### Calculated minimum direct gap and effective hole mass of crystals of four elements

The table below lists the minimum direct gap and effective hole mass of 8 crystals of four elements, which I calculated with PBE in VASP. Before these calculations, I relaxed all structures with PBEsol. The mean atomic mass in the table is not a result of the calculations but follows directly from the chemical formula.

```
crystal	structure	minimum direct gap (eV)	mean atomic mass (u)	hole mass (mₑ)
SrZnPF	P4/nmm	0.89	50.74	0.44
RbLiTa2O6	R32	2.40	55.03	1.92
CdHgSn2Te4	Cm	0.64	132.60	0.25
MgAl4CdO8	F-43m	3.66	26.62	1.08
SiGe2PbO8	Cmm2	0.81	42.38	1.49
Zn2CdHgTe4	P3m1	0.37	119.27	0.12
Zn2Cd3Se2S3	R3m	1.18	72.21	0.27
HfTiPb2O6	P4/mmm	1.66	73.68	0.44
```

The smallest effective hole mass in this set is that of Zn2CdHgTe4 (0.12 mₑ), and the largest is that of RbLiTa2O6 (1.92 mₑ). The effective hole mass and the mean atomic mass mostly move in opposite directions in this table: a larger effective hole mass usually goes with a lower mean atomic mass. This does not hold for RbLiTa2O6 and MgAl4CdO8. Although the effective hole mass of RbLiTa2O6 is larger (1.92 mₑ compared with 1.08 mₑ), its mean atomic mass of 55.03 u is higher than the 26.62 u of MgAl4CdO8. The mean effective hole mass is 1.23 mₑ among the 4 crystals that contain oxygen and 0.27 mₑ among the others.